Values of density and mean nearest-neighbour distance are given for 12 crystals that contain tellurium. They were obtained from PBE calculations run in GPAW 26.7.0.

```
crystal     structure  density (g/cm³)  mean nearest-neighbour distance (Å)
CdSnTe3           R3m              6.7                                2.997
CdSnTe2          Cmmm              6.6                                3.082
V4AlTe8         F-43m              6.2                                2.639
GaGeBiTe4          P2              6.0                                2.778
Zr2TiSnTe8       P2/m              6.0                                2.841
NaAuTe4          P2/c              6.0                                2.777
In2Cu2Te3S         C2              5.6                                2.493
Cd5HgTe3S3         Pm              5.6                                2.640
MnTe            I-4m2              5.0                                2.708
LiInTe2          P3m1              4.6                                2.754
CsBiTeSe         Pmm2              4.4                                3.071
Rb2MnTe2         Ibam              3.9                                3.152
```

Sorting by mean nearest-neighbour distance does not bring the values of density into any recognizable order. Calculations of this kind do not show whether all of these crystals can be made. Some of them exist only on paper.